The table lists change in volume per atom and density of states near the Fermi level for 20 point defects in crystals that contain gold, calculated with PBEsol in the unnamed plane-wave code.

| crystal | crystal structure | defect | change in volume (%) | DOS within 0.4 eV of the Fermi level (states/eV per atom) |
|---|---|---|---|---|
| Ag3AuPb3Sb | Pmm2 | Zn-doped, cell of 32 atoms | -3.87 | 0.38 |
| In3Cu2Au2Sn | P3m1 | 25% Ni | -3.26 | 0.40 |
| In2AuSb3 | Imm2 | Si-doped, cell of 30 atoms | -1.52 | 0.46 |
| In3Ni5AgAu7 | Amm2 | Ga-doped, cell of 32 atoms | -1.12 | 0.62 |
| In2CoAu2 | P3m1 | Li-doped, cell of 30 atoms | -0.77 | 0.76 |
| Hf2Au | I4/mmm | Ti-doped, −0.75% biaxial strain in the (001) plane, cell of 27 atoms | -0.61 | 0.50 |
| Sr2AlGa3Au4 | C222 | Pd-doped, cell of 30 atoms | -0.47 | 0.46 |
| Ni2CuAu3Sn2 | Amm2 | Ag-doped, cell of 32 atoms | -0.46 | 0.52 |
| TiAu | P4/nmm | Pd-doped, cell of 32 atoms | -0.41 | 0.61 |
| Nb3Au2 | I4/mmm | Ti-doped, cell of 25 atoms | -0.29 | 0.69 |
| Au5Sn | R32 | 2.5% Ga | -0.01 | 0.26 |
| In2CuAu3 | P4mm | Ag-doped, cell of 24 atoms | 0.03 | 0.31 |
| LiGaAu | half-Heusler | 6.25% Cu | 0.13 | 0.42 |
| AuPt7 | Fm-3m | Ag-doped, cell of 32 atoms | 0.27 | 1.22 |
| Au6GeSn | Pmm2 | Sb-doped, cell of 32 atoms | 0.34 | 0.30 |
| Ti3Au | Pm-3n | Cd-doped, cell of 64 atoms | 0.38 | 1.04 |
| LaAu | Cmcm | Li-doped, −0.5% biaxial strain in the (001) plane, cell of 24 atoms | 0.44 | 0.89 |
| La2AuPt3Si4 | C2 | Ge-doped, cell of 30 atoms | 0.54 | 0.41 |
| CuAu | P4/mmm | Mn-doped, cell of 32 atoms | 0.58 | 0.31 |
| AuSn | NiAs type | 25% Ga | 1.31 | 0.39 |

In this set, the density of states near the Fermi level shows no clear dependence on the change in volume per atom. Splitting the table into the 5 crystals that contain indium and the rest gives a mean change in volume per atom of -1.33 % for the first group and -0.14 % for the second. Zn-doped Ag3AuPb3Sb has the smallest change in volume per atom in the table, at -3.87 %. The largest change in volume per atom, 1.31 %, is found for AuSn with 25% Ga.